### Maximum shift of a host atom, outward shift of the neighbours and defect formation energy for a set of point defects in crystals that contain silicon

We calculated maximum shift of a host atom, outward shift of the neighbours and defect formation energy for 8 point defects in crystals that contain silicon. The method was MACE-MPA-0, and the program was MACE 0.3.16.

| crystal | crystal structure | defect | max. shift of a host atom (Å) | mean outward shift of neighbours (Å) | defect formation energy (eV) |
|---|---|---|---|---|---|
| Sc2ZnSiO6 | P2_1/c | Si-on-Zn antisite, cell of 40 atoms | 0.3 | -0.25 | 0.3 |
| TiTaSi2 | R-3m | Si vacancy, cell of 27 atoms | 0.0 | 0.02 | 1.6 |
| SiGe5AsP5 | – | P vacancy (site 2 of 5), sheet, cell of 35 atoms | 0.4 | -0.23 | 1.9 |
| In2CdSiAs4 | I-42m | As vacancy, cell of 31 atoms | 0.6 | -0.45 | 2.0 |
| NiPtIr2Si4 | Pm | Ir vacancy (site 2 of 2), cell of 31 atoms | 0.2 | -0.07 | 2.1 |
| La2FeCoSi2 | P-4m2 | Fe-on-Si antisite, cell of 24 atoms | 0.0 | 0.00 | 2.5 |
| SiGeN2O | Cc | N vacancy (next to 2 Ge and 1 Si), cell of 29 atoms | 0.2 | -0.15 | 2.7 |
| SiO2 | Imma | O vacancy (site 1 of 3), cell of 35 atoms | 0.4 | -0.36 | 5.8 |

As a tendency, a larger maximum shift of a host atom goes with a smaller outward shift of the neighbours. The tendency does not hold for the P vacancy in SiGe5AsP5 and the Si-on-Zn antisite in Sc2ZnSiO6. The P vacancy in SiGe5AsP5 has a larger maximum shift of a host atom (0.4 Å vs. 0.3 Å). Its outward shift of the neighbours is nonetheless larger (-0.23 Å vs. -0.25 Å).

Each defect is neutral. Its energy is given for atoms exchanged with the pure elements.